Below are 11 crystals of space group Imm2. For each one the table gives the shear modulus and mean nearest-neighbour distance, as calculated with PBE in VASP 6.6.1.

```
crystal,shear modulus (GPa),mean nearest-neighbour distance (Å)
Al3PN2,82,1.9852
YScInN3,96,2.3103
Si4GeSn,50,2.4430
Ga2InAs2P,37,2.4524
Zn2CdTeS2,22,2.4708
AlGa2As3,40,2.4834
Al2InAs3,34,2.5067
Zn3Cd2TeSe4,20,2.5746
MgZn4Te4Se,20,2.6457
In3SbAsP,24,2.6820
ZnHg2Te3,15,2.7482
```

In most cases, the crystals with a higher shear modulus show a smaller mean nearest-neighbour distance. Exceptions exist. Take Al2InAs3: its shear modulus, 34 GPa, is higher than that of Zn2CdTeS2, 22 GPa. Yet its mean nearest-neighbour distance, 2.5067 Å, is larger than that of Zn2CdTeS2, 2.4708 Å.

In3SbAsP and Zn3Cd2TeSe4 are another exception: In3SbAsP has the higher shear modulus (24 GPa against 20 GPa), yet its mean nearest-neighbour distance is larger (2.6820 Å against 2.5746 Å). At the top end of the mean nearest-neighbour distance range sits ZnHg2Te3 with 2.7482 Å, and at the bottom end sits Al3PN2 with 1.9852 Å.